For 11 crystals of space group P4/mmm that contain nickel, the maximum atomic spin moment, density of states near the Fermi level and degree of spin polarisation near the Fermi level were calculated with VASP 6.6.1 at the PBEsol level. The results are given in the table. Structural relaxation had been performed with PBE before the calculations reported here. The mean atomic mass is not a result of the calculations but follows directly from the chemical formula.

| crystal | max. spin moment of an atom (μB) | DOS within 0.2 eV of the Fermi level (states/eV per atom) | degree of spin polarisation (%) | mean atomic mass (u) |
|---|---|---|---|---|
| MnAl2Ni | 2.178 | 0.5 | 22 | 41.90 |
| Fe2Ni5Pt3 | 2.847 | 1.2 | 30 | 99.04 |
| BeFeNi2 | 2.589 | 0.5 | 25 | 45.56 |
| Fe2Ni5Cu3 | 2.847 | 1.0 | 57 | 59.58 |
| Al2CoNi | 0.495 | 0.5 | 15 | 42.90 |
| Fe2Ni2N | 3.061 | 0.9 | 65 | 48.62 |
| Fe3Co2Ni | 2.786 | 1.1 | 71 | 57.35 |
| Fe2Co3Ni5 | 2.794 | 1.4 | 78 | 58.20 |
| CoNi6Pt | 1.828 | 1.5 | 72 | 75.77 |
| Mn3Fe2Ni5 | 3.512 | 1.0 | 63 | 57.00 |
| MnCoNi6 | 3.339 | 1.2 | 64 | 58.25 |

Among the crystals listed, the degree of spin polarisation near the Fermi level is highest for Fe2Co3Ni5, at 78 %, and lowest for Al2CoNi, at 15 %. Crystals with a higher degree of spin polarisation near the Fermi level tend to have a higher density of states near the Fermi level as well. A departure from this tendency is seen for Fe2Ni2N and Fe2Ni5Pt3. Although the degree of spin polarisation near the Fermi level of Fe2Ni2N (65 %) is higher than that of Fe2Ni5Pt3 (30 %), its density of states near the Fermi level is lower, at 0.9 states/eV per atom against 1.2 states/eV per atom.